For 6 crystals that contain antimony, the table gives density and mean nearest-neighbour distance. The values come from PBE+D3(BJ) calculations that I run in SIESTA. The mean atomic mass is not a calculated result. It follows from the formula alone.

| crystal | mean atomic mass (u) | density (g/cm³) | mean nearest-neighbour distance (Å) |
|---|---|---|---|
| BiSbI6 (R3) | 136.5 | 5.55 | 3.0628 |
| Sb2Se3 (R-3m) | 96.1 | 5.89 | 2.8691 |
| CsSb2Se4 (P-1) | 98.9 | 5.39 | 2.7611 |
| Sb2S3 (R-3m) | 67.9 | 4.71 | 2.7321 |
| GaInSb2 (P3m1) | 107.0 | 5.49 | 2.7217 |
| AlGa7SbP7 (Cm) | 53.4 | 4.12 | 2.3857 |

BiSbI6 has the largest mean nearest-neighbour distance in the table, 3.0628 Å, and AlGa7SbP7 the smallest, 2.3857 Å. Crystals with a larger mean nearest-neighbour distance mostly have a higher density as well, though not without exception. Against this tendency, BiSbI6 has a larger mean nearest-neighbour distance than Sb2Se3 (3.0628 Å against 2.8691 Å) and yet a lower density (5.55 g/cm³ against 5.89 g/cm³).